## Table of density, formation energy and volume per atom: crystals that contain sulfur

For 8 crystals that contain sulfur, UPET calculations at the PET-OMAD-S level give the density, formation energy and volume per atom shown below.

| crystal | density (g/cm³) | formation energy (eV/atom) | volume per atom (Å³) |
|---|---|---|---|
| Hf3AsPS3 (P-6) | 7.945 | −1.18 | 19.269 |
| Cu3PS4 (I-42m) | 4.337 | −0.33 | 16.745 |
| Sc2GeSe3S (Imm2) | 4.636 | −1.27 | 22.079 |
| SnPb3Se2S2 (Pmm2) | 7.494 | −0.51 | 26.656 |
| ZrS2 (fluorite) | 4.385 | −1.38 | 19.608 |
| HgS (P4_2/mnm) | 7.261 | −0.16 | 26.601 |
| CsCu3S2 (P-3m1) | 4.103 | −0.51 | 26.148 |
| KY3TeSeS3 (P-6) | 2.859 | −1.34 | 39.277 |

Of all entries, HgS has the highest formation energy (−0.16 eV/atom) and ZrS2 the lowest (−1.38 eV/atom). Formation energy and density are not clearly related in these data.